The table below contains 8 crystals of space group P2_1/m, together with their volume per atom and minimum direct gap as calculated in SIESTA with PBEsol.

| crystal | volume per atom (Å³) | minimum direct gap (eV) |
|---|---|---|
| LaLuO3 | 14.22 | 4.0 |
| LuAlO3 | 11.22 | 3.5 |
| KIO3 | 18.95 | 2.7 |
| ZrHfS4 | 19.35 | 0.8 |
| Si2GeN4 | 11.21 | 3.8 |
| ZrHfSe4 | 25.67 | 0.8 |
| PbSO3 | 14.54 | 3.2 |
| LuYO3 | 12.92 | 4.2 |

For the 5 crystals that contain oxygen, the minimum direct gap averages 3.5 eV. The other crystals average 1.8 eV. As a general tendency, the volume per atom is smaller where the minimum direct gap is larger. One exception concerns LaLuO3 and LuAlO3. The minimum direct gap is larger for LaLuO3 (4.0 eV) than for LuAlO3 (3.5 eV), while the volume per atom of LaLuO3, at 14.22 Å³, is larger than that of LuAlO3, at 11.22 Å³.